We calculated the density, lattice parameter a and minimum direct gap of 14 crystals with the zinc-blende structure. The method was PBEsol+D3(BJ), and the program was GPAW. The results fill the table below. The mean atomic mass is not a calculated result. It follows directly from each formula.

| crystal | density (g/cm³) | a (Å) | minimum direct gap (eV) | mean atomic mass (u) |
|---|---|---|---|---|
| GaSb | 5.761 | 6.048 | 0.296 | 96 |
| AlSb | 4.374 | 6.093 | 1.730 | 74 |
| InP | 4.914 | 5.819 | 0.729 | 73 |
| ZnSe | 5.525 | 5.578 | 1.369 | 72 |
| SnC | 6.971 | 4.994 | 0.905 | 65 |
| MgSe | 3.382 | 5.875 | 2.663 | 52 |
| GeC | 5.942 | 4.557 | 3.519 | 42 |
| GaN | 5.952 | 4.536 | 1.666 | 42 |
| ZnO | 5.836 | 4.524 | 0.613 | 41 |
| AlP | 2.399 | 5.434 | 3.321 | 29 |
| MgS | 2.135 | 5.597 | 3.464 | 28 |
| BP | 3.061 | 4.493 | 3.412 | 21 |
| BeS | 2.452 | 4.810 | 5.523 | 21 |
| SiC | 3.252 | 4.342 | 4.460 | 20 |

Crystals with a higher mean atomic mass mostly have a larger lattice parameter a as well. The rule is not strict, though. Not every crystal fits. GeC has a higher mean atomic mass than MgS, 42 u against 28 u. Yet its lattice parameter a is smaller, 4.557 Å against 5.597 Å. At the top for lattice parameter a stands AlSb, with 6.093 Å. At the bottom stands SiC, with 4.342 Å.